**Crystals of space group C2/m: formation energy, density and mean nearest-neighbour distance**

The following table gives calculated values of formation energy, density and mean nearest-neighbour distance for 7 crystals of space group C2/m. All calculations used PBE and were run in VASP 6.6.1.

| crystal | formation energy (eV/atom) | density (g/cm³) | mean nearest-neighbour distance (Å) |
|---|---|---|---|
| Li2CS3 | -0.410 | 1.723 | 1.99 |
| Mg2In2O5 | -2.000 | 5.371 | 2.09 |
| WMo5N6 | -0.383 | 10.235 | 2.17 |
| ZrNb2N3 | -1.262 | 7.866 | 2.20 |
| ZrBe | 0.025 | 5.109 | 2.49 |
| Mn2TeS | -0.280 | 5.562 | 2.63 |
| CdPbTe2 | -0.338 | 7.474 | 3.13 |

The formation energy and the mean nearest-neighbour distance tend to rise together: where the formation energy is higher, the mean nearest-neighbour distance is usually larger too. Compare ZrBe and CdPbTe2: the formation energy is 0.025 eV/atom for ZrBe and -0.338 eV/atom for CdPbTe2, so ZrBe has the higher formation energy. Its mean nearest-neighbour distance, however, is smaller: 2.49 Å against 3.13 Å. The formation energy ranges from -2.000 eV/atom for Mg2In2O5 to 0.025 eV/atom for ZrBe.